This table gives computed volume per atom and density for 12 crystals of two elements. The calculations used PBE as implemented in VASP. The mean atomic mass is not a computed result. It follows directly from the chemical formula.

```
crystal             mean atomic mass (u)  volume per atom (Å³)  density (g/cm³)
CuH3 (P1)                             17                  8.35             3.31
ZrTa (P4/mmm)                        136                 20.44            11.06
B3N2 (P4/mbm)                         12                 11.27             1.78
TiIn2 (P6/mmm)                        93                 21.20             7.25
TaH4 (P-3m1)                          37                  9.70             6.33
V2Tl (cubic Laves)                   102                 16.93            10.02
InTe2 (I4_1/amd)                     123                 30.66             6.68
Y2C5 (F-43m)                          34                 14.45             3.90
KZr2 (cubic Laves)                    74                 30.51             4.02
GaSb (rock salt)                      96                 24.37             6.52
AlAs3 (P6_322)                        63                 21.94             4.76
GaSb2 (Amm2)                         104                 26.18             6.62
```

We observe a positive trend between the mean atomic mass and the density. Exceptions may occur. InTe2 and V2Tl form an exception. InTe2 leads in mean atomic mass, with 123 u against 102 u. Its density is lower nonetheless, with 6.68 g/cm³ against 10.02 g/cm³. Of InTe2 and V2Tl, InTe2 has the heavier atoms, yet it is the less dense of the two. Its atoms take up more room, with a volume per atom of 30.66 Å³ against 16.93 Å³. Density is the mean atomic mass divided by the volume per atom. The larger volume per atom of InTe2 therefore accounts for the difference. The density reaches its maximum of 11.06 g/cm³ for ZrTa. Its minimum, 1.78 g/cm³, belongs to B3N2.